# Computed lattice parameter a and minimum optical phonon frequency for crystals of the Cu3Au type

Here we collect the lattice parameter a and minimum optical phonon frequency of 10 crystals of the Cu3Au type. Every value was calculated with PBEsol, using CP2K 2026.2.

```
crystal  a (Å)  min. optical phonon at Γ (cm⁻¹)
GaPt3     3.90                             97.7
YGa3      4.22                            −99.4
Cu3Pt     3.68                            143.5
NbMo3     4.03                            113.0
GaNi3     3.53                            183.5
BaSn3     4.96                            −49.1
ZnAg3     4.01                             20.8
ZnPt3     3.88                            101.3
ScGa3     4.06                             93.4
Ag3Sn     4.21                             90.3
```

No crystal here goes above the minimum optical phonon frequency of GaNi3, which is 183.5 cm⁻¹, or below that of YGa3, which is −99.4 cm⁻¹. A larger lattice parameter a mostly goes with a lower minimum optical phonon frequency in this table, although the trend is not strict. Not all crystals follow this pattern. The lattice parameter a is larger for NbMo3 (4.03 Å) than for GaPt3 (3.90 Å), whereas the minimum optical phonon frequency of NbMo3 (113.0 cm⁻¹) is higher than that of GaPt3 (97.7 cm⁻¹). YGa3 and Ag3Sn are almost twins in lattice parameter a (4.22 Å and 4.21 Å) but not in minimum optical phonon frequency, where they reach −99.4 cm⁻¹ and 90.3 cm⁻¹. If you see a negative frequency in this phonon table, read it as an imaginary frequency. It means the structure cannot stay stable in this form.